The table below lists the effective hole mass, formation energy and maximum zone-centre phonon frequency without LO shift of 7 crystals of space group R32 that contain oxygen. I calculate all values with PBEsol in Quantum ESPRESSO 7.5.

| crystal | hole mass (mₑ) | formation energy (eV/atom) | max. phonon at Γ, no LO shift (cm⁻¹) |
|---|---|---|---|
| LaScAl2O6 | 0.98 | −3.297 | 759.94 |
| YAl2InO6 | 0.75 | −2.846 | 743.13 |
| KMg2BO3F2 | 3.50 | −2.783 | 1275.20 |
| ScInO3 | 1.37 | −2.591 | 611.74 |
| AlGaO3 | 1.48 | −2.514 | 698.79 |
| KZn2BO3F2 | 2.01 | −2.166 | 1270.30 |
| KCd2BO3F2 | 2.18 | −1.921 | 1247.90 |

Of all the crystals here, KMg2BO3F2 comes out with the highest maximum zone-centre phonon frequency without LO shift (1275.20 cm⁻¹), while ScInO3 has the lowest (611.74 cm⁻¹). The effective hole mass and the maximum zone-centre phonon frequency without LO shift mostly go together. A larger effective hole mass usually comes with a higher maximum zone-centre phonon frequency without LO shift. Compare ScInO3 with YAl2InO6. The effective hole mass is 1.37 mₑ for ScInO3 and 0.75 mₑ for YAl2InO6. The maximum zone-centre phonon frequency without LO shift is 611.74 cm⁻¹ and 743.13 cm⁻¹. So ScInO3 has the larger effective hole mass and yet the lower maximum zone-centre phonon frequency without LO shift. AlGaO3 and LaScAl2O6 break the trend too: AlGaO3 has the larger effective hole mass (1.48 mₑ against 0.98 mₑ), yet its maximum zone-centre phonon frequency without LO shift of 698.79 cm⁻¹ is lower than the 759.94 cm⁻¹ of LaScAl2O6. The mean maximum zone-centre phonon frequency without LO shift is 1264.47 cm⁻¹ among the crystals that contain potassium (there are 3) and 703.40 cm⁻¹ among the others.